Using SIESTA with AM05, the ionisation energy, band gap and electron affinity were calculated for 16 films with (100) faces. The table shows the results. Before these calculations, the structures had been relaxed with another method, PBEsol.

\begin{tabular}{lrrrrr}
\hline
crystal & crystal structure & film & ionisation energy (eV) & band gap (eV) & electron affinity (eV) \\
\hline
HfTiO4(100) & P-42\_1m & 7.1 Å & 7.4 & 2.6 & 4.791 \\
NbCrO4(100) & I-4m2 & 3.9 Å & 4.9 & 0.4 & 4.551 \\
Al2GaP2N(100) & Imm2 & 9.0 Å & 5.0 & 0.8 & 4.199 \\
SiO2(100) & rutile & 6.3 Å & 8.7 & 4.5 & 4.173 \\
In5BiSb4(100) & Imm2 & 7.0 Å & 4.3 & 0.2 & 4.154 \\
SiGe(100) & C2/m & 12.8 Å, H-capped & 4.4 & 0.9 & 3.490 \\
ZnSiN2(100) & Pna2\_1 & 7.9 Å & 5.5 & 2.2 & 3.323 \\
GaIn2As3(100) & Imm2 & 4.2 Å & 5.0 & 1.7 & 3.323 \\
MgZn2S3(100) & I-4m2 & 5.8 Å & 5.9 & 2.7 & 3.251 \\
ZrHfO4(100) & Cmmm & 6.8 Å & 7.1 & 3.9 & 3.191 \\
MgGeN2(100) & Pna2\_1 & 13.7 Å & 4.6 & 1.5 & 3.124 \\
HfO2(100) & Pca2\_1 & 7.8 Å & 7.0 & 4.1 & 2.943 \\
Sr2Zn2BiAsF2(100) & – & 8 Å, Bi at the surface & 2.5 & 0.2 & 2.271 \\
BaCaZr2O6(100) & Imm2 & 8.8 Å & 5.7 & 3.5 & 2.118 \\
SrZnAsF(100) & – & 8 Å, As at the surface & 3.3 & 1.4 & 1.947 \\
Sr2Zn2AsPF2(100) & – & 8 Å, P at the surface & 3.2 & 1.5 & 1.787 \\
\hline
\end{tabular}

The 3 crystals that contain hafnium have a mean band gap of 3.5 eV. For the others, the mean is 1.7 eV. In most cases, a crystal with a higher ionisation energy also has a larger band gap.

NbCrO4(100) goes against this tendency. Its ionisation energy is higher than that of Sr2Zn2AsPF2(100) (4.9 eV against 3.2 eV), yet its band gap, 0.4 eV, is smaller than the 1.5 eV of Sr2Zn2AsPF2(100). Compare Al2GaP2N(100) and MgGeN2(100) as well. The ionisation energy of Al2GaP2N(100) (5.0 eV) is higher than that of MgGeN2(100) (4.6 eV), while the band gap of Al2GaP2N(100) is smaller, with 0.8 eV against 1.5 eV.